Using Quantum ESPRESSO at the B3LYP level, we obtain the band gaps for 9 crystals that contain oxygen. The table below summarizes them. The crystal structures used here come from an earlier relaxation with PBEsol. The calculations do not produce the mean atomic mass. We obtain it from the formula.

```
crystal            mean atomic mass (u)  band gap (eV)
NbVAg2O6 (Fm-3m)                  45.56            1.8
ScBO3 (R-3c)                      20.75            6.6
BaSrTi2O6 (Pmm2)                  41.67            3.9
MgO (zinc blende)                 20.15            5.6
Si2N2O (Cmc2_1)                   20.04            6.9
V2AgHO6 (R3)                      30.68            2.4
SrO (rock salt)                   51.81            5.2
BaCaTi2O6 (Fm-3m)                 36.91            3.6
CO2 (P4_12_12)                    14.67            9.2
```

Crystals with a higher mean atomic mass mostly have a smaller band gap. SrO and V2AgHO6 depart from the trend. With a mean atomic mass of 51.81 u, SrO exceeds V2AgHO6 (30.68 u), yet the band gap of SrO, 5.2 eV, is larger than that of V2AgHO6, 2.4 eV. CO2 shows the largest band gap in the table (9.2 eV), while NbVAg2O6 shows the smallest (1.8 eV). Such calculations do not establish that all of these crystals can be made, and some of them have so far appeared only on paper.